Each of the 18 films that contain indium below is given with its band gap, ionisation energy and electron affinity. These were calculated with HSE03 in VASP 6.6.1. All calculations start from structures relaxed with PBE.

| crystal | crystal structure | film | band gap (eV) | ionisation energy (eV) | electron affinity (eV) |
|---|---|---|---|---|---|
| AlIn2Sb2As(11-20) | P3m1 | 9.0 Å | 1.28 | 5.14 | 3.9 |
| Al2In2AsP3(11-20) | – | 8 Å, As at the surface | 1.93 | 5.71 | 3.8 |
| InSb(110) | zinc blende | 4.7 Å | 1.50 | 5.11 | 3.6 |
| GaInAs2(11-20) | P3m1 | 4.2 Å | 2.24 | 5.74 | 3.5 |
| In3AsP2(100) | I-4m2 | 4.3 Å | 2.18 | 5.53 | 3.4 |
| GaInSb2(11-20) | P3m1 | 4.5 Å | 1.78 | 5.37 | 3.6 |
| AlInSbAs(11-20) | R3m | 6.6 Å | 0.72 | 5.25 | 4.5 |
| In2PN(11-20) | P3m1 | 9.7 Å | 0.57 | 5.28 | 4.7 |
| Al2In3As4P(010) | Cm | 8.4 Å | 1.78 | 5.51 | 3.7 |
| GaIn2SbAs2(010) | Imm2 | 6.5 Å | 0.70 | 4.76 | 4.1 |
| In2AsP(11-20) | P3m1 | 4.3 Å | 2.40 | 5.76 | 3.4 |
| Al2In2SbP3(11-20) | – | 8 Å, Sb at the surface | 1.80 | 5.46 | 3.7 |
| ScInN2(110) | P4/mmm | 9.2 Å | 0.61 | 4.19 | 3.6 |
| Li4In2Te3(111) | – | 11 Å, In at the surface | 2.04 | 4.70 | 2.7 |
| In3Sb2As(100) | I-4m2 | 6.9 Å | 0.69 | 4.90 | 4.2 |
| AlInP2(11-20) | – | 8 Å, P at the surface | 2.00 | 5.85 | 3.9 |
| InP(10-10) | wurtzite | 3.6 Å | 2.26 | 5.62 | 3.4 |
| InCuTe2(110) | I-42d | 8.9 Å | 1.26 | 5.18 | 3.9 |

The band gap ranges from 0.57 eV for In2PN(11-20) to 2.40 eV for In2AsP(11-20). The band gap and the electron affinity tend to run opposite. A larger band gap usually comes with a smaller electron affinity. One exception is AlInP2(11-20) against ScInN2(110). AlInP2(11-20) has the larger band gap (2.00 eV against 0.61 eV), but its electron affinity is larger: 3.9 eV against 3.6 eV. Al2In2AsP3(11-20) against InSb(110) is a further exception. For Al2In2AsP3(11-20) the band gap is 1.93 eV, for InSb(110) it is 1.50 eV, so Al2In2AsP3(11-20) has the larger band gap. The electron affinity of Al2In2AsP3(11-20) is 3.8 eV, which is larger than 3.6 eV. The table can be split by whether the crystals contain phosphorus. The 8 that do have a mean band gap of 1.86 eV. The others have a mean of 1.28 eV.